Computed density and volume per atom for crystals that contain yttrium

The table lists the density and volume per atom of 7 crystals that contain yttrium, as calculated with AM05 in SIESTA.

\begin{tabular}{lrrr}
\hline
crystal & structure & density (g/cm³) & volume per atom (Å³) \\
\hline
YAu & CsCl type & 10.763 & 22.1 \\
YInAu2 & Heusler & 12.205 & 20.3 \\
YAg5 & P6/mmm & 8.759 & 19.9 \\
YSe & rock salt & 5.960 & 23.4 \\
LiYCu2P2 & P-3m1 & 5.459 & 14.4 \\
YSc3GaInN6 & Cm & 5.761 & 11.8 \\
YAlN2 & R-3m & 5.258 & 11.4 \\
\hline
\end{tabular}

In general, the volume per atom is larger where the density is higher. One exception is given by YInAu2 and YSe, with values of density of 12.205 g/cm³ and 5.960 g/cm³ and values of volume per atom of 20.3 Å³ and 23.4 Å³. Here the crystal with the higher density, YInAu2, has the smaller volume per atom. The density follows from the mean atomic mass (in u) divided by the volume per atom (in Å³). Multiplication by 1.6605 converts the result to g/cm³. The density is highest for YInAu2 and lowest for YAlN2, with values of 12.205 g/cm³ and 5.258 g/cm³ respectively.